This screening covers 10 selenium vacancies. For each crystal, the maximum shift of a host atom, defect formation energy and outward shift of the neighbours were computed at the PBE+D3(BJ) level using VASP.

```
crystal    crystal structure                                                defect  max. shift of a host atom (Å)  defect formation energy (eV)  mean outward shift of neighbours (Å)
ZrHfSe4                P-3m1           Se vacancy (next to 3 Hf), cell of 23 atoms                            0.1                         3.867                                 0.056
Hf2TiSe6               P-3m1            Se vacancy (site 1 of 3), cell of 35 atoms                            0.0                         3.713                                 0.013
TaMoSe2S2               P3m1           Se vacancy (next to 3 Mo), cell of 23 atoms                            0.0                         3.284                                -0.030
ZrSnSe4                P-3m1            Se vacancy (site 2 of 4), cell of 35 atoms                            0.4                         3.070                                 0.331
MoSeS                  P-3m1                          Se vacancy, cell of 23 atoms                            0.0                         2.826                                -0.040
NbSeS                  P-6m2                          Se vacancy, cell of 23 atoms                            0.3                         2.415                                 0.173
ZrTiSe4                 P2/m  Se vacancy (next to 2 Ti and 1 Zr), cell of 23 atoms                            0.4                         2.190                                 0.337
In2SeS                   R3m                          Se vacancy, cell of 27 atoms                            0.4                         1.934                                -0.323
SnSeS                   P3m1            Se vacancy (site 2 of 2), cell of 23 atoms                            0.6                         1.287                                 0.000
Ti2SeS3                 P3m1                          Se vacancy, cell of 23 atoms                            0.8                         1.206                                 0.245
```

Of all crystals listed, the Se vacancy in ZrHfSe4 has the highest defect formation energy (3.867 eV). The Se vacancy in Ti2SeS3 has the lowest defect formation energy (1.206 eV). The maximum shift of a host atom generally decreases with increasing defect formation energy. This holds for most, though not necessarily all, of the crystals. An example against the trend is the Se vacancy in ZrHfSe4. Its defect formation energy of 3.867 eV exceeds the 3.284 eV of the Se vacancy in TaMoSe2S2. Its maximum shift of a host atom of 0.1 Å is nonetheless larger than that of the Se vacancy in TaMoSe2S2, which is 0.0 Å. Averaged over the 6 crystals that contain sulfur, the defect formation energy is 2.159 eV. Averaged over the rest, it is 3.210 eV.

The defects considered here carry no charge. Atoms removed or added are exchanged with the pure elements.